This table gives formation energy, volume per atom and density for 12 crystals of space group R-3m that contain silver. Calculations done in the unnamed code at the PBE level. Not computed: mean atomic mass. It is fixed by the formula.

```
crystal    formation energy (eV/atom)  volume per atom (Å³)  density (g/cm³)  mean atomic mass (u)
Co2Ag3                         0.3774                15.225              9.6                    88
In2Ag3                         0.0282                20.580              8.9                   111
Ag4PbSb2                       0.0272                23.604              8.9                   126
MgAg4Sb2                      -0.0352                21.261              7.8                   100
Ag3Au3Sn2                     -0.0405                19.839             12.1                   144
AgAuPdBi                      -0.0431                19.808             13.0                   155
AlAg                          -0.0465                16.975              6.6                    67
NaAg4Sb2                      -0.0947                23.348              7.1                   100
CuAg3I4                       -0.1998                27.770              6.7                   112
AlAgTe2                       -0.2124                25.048              6.5                    98
CaAg4Sb2                      -0.2812                22.706              7.5                   102
CuAg3Cl4                      -0.3899                20.695              5.3                    66
```

Co2Ag3 has the highest formation energy in the table, 0.3774 eV/atom. CuAg3Cl4 has the lowest, -0.3899 eV/atom. Most crystals here follow one pattern. The higher the density, the higher the formation energy. A few break it. AgAuPdBi and In2Ag3 go against this. Density: 13.0 g/cm³ for AgAuPdBi, 8.9 g/cm³ for In2Ag3. Formation energy: -0.0431 eV/atom for AgAuPdBi, 0.0282 eV/atom for In2Ag3. So AgAuPdBi has the higher density but the lower formation energy.